# Point defects in crystals that contain bromine: change in volume per atom, substitution energy and distance to the site's neighbours

Here are 7 point defects in crystals that contain bromine, with their change in volume per atom, substitution energy and distance to the site's neighbours as calculated with rVV10 using the unnamed plane-wave code.

| crystal | crystal structure | defect | change in volume (%) | substitution energy (eV) | mean distance to neighbours (Å) |
|---|---|---|---|---|---|
| GeSnI2Br2 | P2/m | Bi-doped, cell of 24 atoms | 0.6 | 1.265 | 3.193 |
| Pb3I5Br | P3m1 | Se-doped, cell of 36 atoms | -1.5 | 1.975 | 2.965 |
| ThBaBr6 | Pmma | La-doped, cell of 32 atoms | 0.6 | 0.892 | 3.182 |
| MgGe2Br6 | P-3m1 | Sb-doped, cell of 36 atoms | 1.6 | 1.685 | 2.958 |
| ScVBr6 | P-31m | Mg-doped, cell of 48 atoms | -0.5 | 2.068 | 2.674 |
| TiPBr | P3m1 | C-doped, cell of 27 atoms | -2.1 | 2.277 | 1.973 |
| CrCuBr4 | P2/m | Se-doped, cell of 24 atoms | 0.0 | 0.952 | 2.423 |

Looking at substitution energy alone, C-doped TiPBr leads with 2.277 eV, and La-doped ThBaBr6 trails with 0.892 eV. As a rule, the change in volume per atom falls as the substitution energy rises in this table. The tendency has exceptions, among them Sb-doped MgGe2Br6 and Se-doped CrCuBr4. Although the substitution energy of Sb-doped MgGe2Br6 is higher, at 1.685 eV against 0.952 eV, its change in volume per atom is larger: 1.6 % against 0.0 %.